**Crystals of space group I4/mmm, maximum atomic spin moment, degree of spin polarisation near the Fermi level and density of states near the Fermi level**

For 9 crystals of space group I4/mmm I ran r2SCAN+rVV10 calculations in VASP 6.6.1 to get the maximum atomic spin moment, degree of spin polarisation near the Fermi level and density of states near the Fermi level. The values are in the table. The crystal structures had been relaxed with PBEsol before these calculations. I took the mean atomic mass from the formula, not from the calculations.

```
crystal,max. spin moment of an atom (μB),degree of spin polarisation (%),DOS within 0.2 eV of the Fermi level (states/eV per atom),mean atomic mass (u)
Ba2CuTeO6,0.68,99.99,0.06,56
La2CoO4,2.08,36.18,0.17,57
Sr2RhO4,0.70,86.23,0.30,49
GdOs2Si2,6.82,11.84,0.55,119
Fe2PdPt,3.19,51.72,0.58,103
GdNi2Si2,6.83,17.63,0.61,66
HfCo2Pt2,1.93,34.46,0.62,137
Co2NiPt,2.01,63.25,0.73,93
Co2Rh2Ru,1.99,30.89,1.00,85
```

I see a tendency for the degree of spin polarisation near the Fermi level to be lower where the maximum atomic spin moment is larger. I note Fe2PdPt as an exception. Against Co2Rh2Ru, it has the larger maximum atomic spin moment (3.19 μB against 1.99 μB), while its degree of spin polarisation near the Fermi level is higher (51.72 % against 30.89 %). The maximum atomic spin moment of GdNi2Si2, 6.83 μB, is the largest maximum atomic spin moment here, while that of Ba2CuTeO6, 0.68 μB, is the smallest maximum atomic spin moment.